Calculated degree of spin polarisation near the Fermi level and net spin moment per atom of crystals that contain cobalt

Listed here are the degree of spin polarisation near the Fermi level and net spin moment per atom of 21 crystals that contain cobalt, as obtained from LDA calculations run in FLEUR MaX-R8.1. Before these calculations, all structures were relaxed with PBE.

| crystal | degree of spin polarisation (%) | net moment per atom (μB) |
|---|---|---|
| Al4CoRhIr2 (P4/mmm) | 6.6 | 0.03 |
| YCoPb5 (P4/mmm) | 18.4 | 0.07 |
| CoAuPtSn (F-43m) | 71.3 | 0.38 |
| VFeCoGe (F-43m) | 73.3 | 0.48 |
| CsCoCl3 (P6_3/mmc) | 99.8 | 0.60 |
| Co2Cu2Ag (R-3m) | 47.1 | 0.64 |
| CoAg (CsCl type) | 77.1 | 0.81 |
| CoNi2Pd (P-6m2) | 70.7 | 0.83 |
| CoPdPt (P3m1) | 62.7 | 0.85 |
| Co2Ir (C2/m) | 15.5 | 0.98 |
| CoPt (R-3m) | 64.7 | 1.06 |
| Co2PdPt (Cmmm) | 68.6 | 1.09 |
| CoPd (R-3m) | 75.4 | 1.09 |
| Co2Cu (I4/mcm) | 71.5 | 1.10 |
| Co2Rh (C2/m) | 25.5 | 1.23 |
| Fe2Co3Ni3 (Pmmm) | 53.9 | 1.46 |
| FeCo2Ni (P3m1) | 44.4 | 1.52 |
| FeCo7 (P4/mmm) | 63.5 | 1.69 |
| FeCo2 (CdI2 type) | 44.1 | 1.83 |
| Fe2CoNi (P2/m) | 61.2 | 1.86 |
| FeCo (C2/m) | 63.6 | 2.13 |

The highest degree of spin polarisation near the Fermi level in the table belongs to CsCoCl3, at 99.8 %. The lowest belongs to Al4CoRhIr2, at 6.6 %. Knowing the net spin moment per atom of a crystal in this table tells little about its degree of spin polarisation near the Fermi level.